Calculations with MACE-MPA-0 in MACE 0.3.16 gave the substitution energy and change in volume per atom shown here for 10 point defects in crystals that contain platinum.

```
crystal     crystal structure                      defect  substitution energy (eV)  change in volume (%)
Ga2Pt            antifluorite  Pb-doped, cell of 24 atoms                       2.4                 4.676
GaPt6Bi                P4/mmm  Hg-doped, cell of 32 atoms                       1.9                 1.146
NiPtIr2Si4                 Pm  Sb-doped, cell of 32 atoms                       1.4                 2.139
PtIr3                    Cmmm  Ag-doped, cell of 32 atoms                       1.2                 0.197
PtTe                NiAs type  Sb-doped, cell of 32 atoms                       1.1                 2.063
InPt3              Cu3Au type  Cd-doped, cell of 32 atoms                       0.8                -0.179
Al4CuPt                  I422  Cd-doped, cell of 24 atoms                       0.7                 1.196
AlPt3                  P4/mbm  Au-doped, cell of 32 atoms                       0.6                 0.427
MnPt8                  I4/mmm  Ni-doped, cell of 27 atoms                       0.0                -0.882
BaPtP                   P2_13  Sr-doped, cell of 24 atoms                      -0.1                -0.756
```

- The highest substitution energy in the table belongs to Pb-doped Ga2Pt (2.4 eV), the lowest substitution energy to Sr-doped BaPtP (-0.1 eV).
- Crystals with a higher substitution energy tend to have a larger change in volume per atom.
- Against the trend, Ag-doped PtIr3, although its substitution energy (1.2 eV) is higher than that of Cd-doped Al4CuPt (0.7 eV), has a change in volume per atom of 0.197 %, which is smaller than the 1.196 % of Cd-doped Al4CuPt.
- The comparison of Hg-doped GaPt6Bi with Sb-doped PtTe is also not in line with the tendency: Hg-doped GaPt6Bi has the higher substitution energy of the two (1.9 eV for Hg-doped GaPt6Bi, 1.1 eV for Sb-doped PtTe), and nevertheless its change in volume per atom is smaller (1.146 % for Hg-doped GaPt6Bi, 2.063 % for Sb-doped PtTe).

All defects are in the neutral charge state, and their energies are given for exchange of atoms with the pure elements.